## Computed maximum zone-centre phonon frequency without LO shift and formation energy for a set of crystals of three elements

UPET 0.3.1 calculations at the PET-OMat-S+D3(BJ) level supplied the maximum zone-centre phonon frequency without LO shift and formation energy of the 18 crystals of three elements collected here. One column stands apart: the mean atomic mass follows from the composition, not from the calculations.

\begin{tabular}{lrrrr}
\hline
crystal & structure & mean atomic mass (u) & max. phonon at Γ, no LO shift (cm⁻¹) & formation energy (eV/atom) \\
\hline
Ga3As2N & I-4m2 & 62.2 & 440 & -0.1642 \\
GaAgBr4 & C2/m & 82.9 & 229 & -0.8318 \\
Zr3Si3N8 & R3 & 33.6 & 903 & -1.2660 \\
CdHgBr4 & P-4m2 & 105.4 & 186 & -0.8646 \\
Si3Ge3N8 & P-6 & 29.6 & 979 & -0.7296 \\
BaSbBr & Fdd2 & 113.0 & 115 & -1.0835 \\
Hf3SeS5 & R3 & 86.1 & 323 & -1.6453 \\
CdHg3Br8 & P-42m & 112.8 & 183 & -0.7676 \\
Ga4SeS3 & P3m1 & 56.8 & 348 & -0.6730 \\
HgPbTe2 & P-4m2 & 165.7 & 121 & -0.0636 \\
HgPbS2 & P3m1 & 118.0 & 258 & -0.1999 \\
LaAlTe3 & I-4m2 & 109.7 & 327 & -0.8235 \\
Mg3HgSe4 & P-43m & 73.7 & 301 & -0.9487 \\
WTeS & R3m & 114.5 & 398 & -0.4627 \\
Hg2BrN & R3m & 123.8 & 434 & 0.3769 \\
ZrPCl & P3m1 & 52.5 & 353 & -1.2439 \\
Sc5InN6 & P4/mmm & 35.3 & 638 & -1.7398 \\
SiPbC2 & P6\_3mc & 64.8 & 891 & 0.8153 \\
\hline
\end{tabular}

In most rows, maximum zone-centre phonon frequency without LO shift and mean atomic mass pull in opposite directions: a higher maximum zone-centre phonon frequency without LO shift usually comes with a lower mean atomic mass. The rule does not hold for every pair. Hg2BrN has a higher maximum zone-centre phonon frequency without LO shift than GaAgBr4 (434 cm⁻¹ against 229 cm⁻¹), yet a higher mean atomic mass (123.8 u against 82.9 u).